# Band gap, lattice parameter b and mean nearest-neighbour distance of selected crystals of space group P2_1/c that contain oxygen

For 8 crystals of space group P2_1/c that contain oxygen I calculated band gap, lattice parameter b and mean nearest-neighbour distance with r2SCAN. The runs were done in GPAW, and the results are in the table.

```
crystal    band gap (eV)   b (Å)  mean nearest-neighbour distance (Å)
ScOF                5.06  5.1380                                2.083
ZrO2                4.15  5.2126                                2.080
HfO2                4.60  5.1859                                2.078
WO2                 0.00  4.5251                                2.023
LuScAl2O6           3.73  5.1698                                1.848
GeSe2O6             4.65  6.8355                                1.740
NaCO2               3.80  5.2599                                1.525
LiBO2               6.25  4.3570                                1.498
```

Knowing the mean nearest-neighbour distance of a crystal here tells you little about its band gap. Mean nearest-neighbour distance ranges from 1.498 Å for LiBO2 to 2.083 Å for ScOF.